# Crystals that contain oxygen compared by mean nearest-neighbour distance and minimum direct gap

Here we collect calculated values of the mean nearest-neighbour distance and minimum direct gap for 10 crystals that contain oxygen. Every value comes from AM05+U calculations run in VASP 6.6.1.

| crystal | mean nearest-neighbour distance (Å) | minimum direct gap (eV) |
|---|---|---|
| GeO2 (P4_2/mnm) | 1.898 | 1.353 |
| SnO2 (P4_2/mnm) | 2.072 | 0.923 |
| Sr3CaO4 (Pm-3m) | 2.537 | 3.242 |
| Al2O3 (P-4m2) | 1.942 | 0.416 |
| TiO2 (P4_2/mnm) | 1.975 | 2.268 |
| ZrO2 (P4_2/mnm) | 2.099 | 3.617 |
| ScGaCu2O4 (P-3m1) | 1.878 | 2.074 |
| TiO2 (P3_121) | 1.829 | 3.701 |
| Hf3TiO8 (Cmmm) | 2.134 | 2.111 |
| NaCoO2 (R-3m) | 2.023 | 2.423 |

Across the table, the mean nearest-neighbour distance does not follow the minimum direct gap in any clear way. Of the crystals listed, TiO2 (P3_121) has the largest minimum direct gap (3.701 eV) and Al2O3 the smallest (0.416 eV).